Calculated density, effective electron mass and band gap: crystals that contain selenium

Here 16 crystals that contain selenium are listed with density, effective electron mass and band gap. These values were calculated in VASP with PBEsol. Unlike the other columns, the mean atomic mass follows directly from the formula.

| crystal | structure | density (g/cm³) | mean atomic mass (u) | electron mass (mₑ) | band gap (eV) |
|---|---|---|---|---|---|
| KNaSeO4 | P-3m1 | 3.187 | 29.29 | 0.531 | 3.58 |
| Be3CdSeS3 | R3m | 3.813 | 39.32 | 0.388 | 0.73 |
| WSeO6 | R-3 | 6.811 | 44.85 | 1.002 | 1.39 |
| NaLiCu2Se2 | Immm | 3.480 | 52.49 | 0.365 | 0.82 |
| Mg5PbSe4S2 | Cm | 3.689 | 59.06 | 0.682 | 1.48 |
| Mg3HgSe2S2 | Pmm2 | 4.120 | 61.95 | 0.179 | 1.35 |
| La8SeS7O4 | Pm | 5.513 | 73.93 | 0.655 | 1.89 |
| Mg3Zn2Cd4Se9 | Cm | 4.815 | 75.78 | 0.100 | 1.09 |
| Ca2InAgSe4 | I-42m | 4.170 | 77.34 | 0.193 | 1.24 |
| Ga4Te2Se3S | Cm | 4.873 | 80.31 | 0.329 | 1.52 |
| LuAlGa2Se6 | R3 | 6.024 | 81.52 | 0.095 | 0.52 |
| MgCd2HgSe4 | Cm | 5.701 | 95.70 | 0.062 | 0.52 |
| Ag2Se | Pn-3m | 5.604 | 98.24 | 0.265 | 1.42 |
| Cd3HgPb2Te4Se2 | Cm | 7.002 | 135.05 | 0.226 | 0.73 |
| Pb6Te2SeS3 | P3m1 | 6.527 | 139.46 | 0.250 | 0.78 |
| Pb5Te4Se | I4/mmm | 8.318 | 162.54 | 0.150 | 0.39 |

In most pairs of crystals, the one with the larger effective electron mass also has the larger band gap. One exception is Be3CdSeS3. Its effective electron mass of 0.388 mₑ exceeds the 0.179 mₑ of Mg3HgSe2S2. Its band gap, 0.73 eV, is nevertheless smaller than the 1.35 eV of Mg3HgSe2S2.

The band gap is largest for KNaSeO4 (3.58 eV). It is smallest for Pb5Te4Se (0.39 eV). Split the table by whether the crystals contain oxygen. The 3 that do have a mean band gap of 2.29 eV. The others have a mean of 0.97 eV.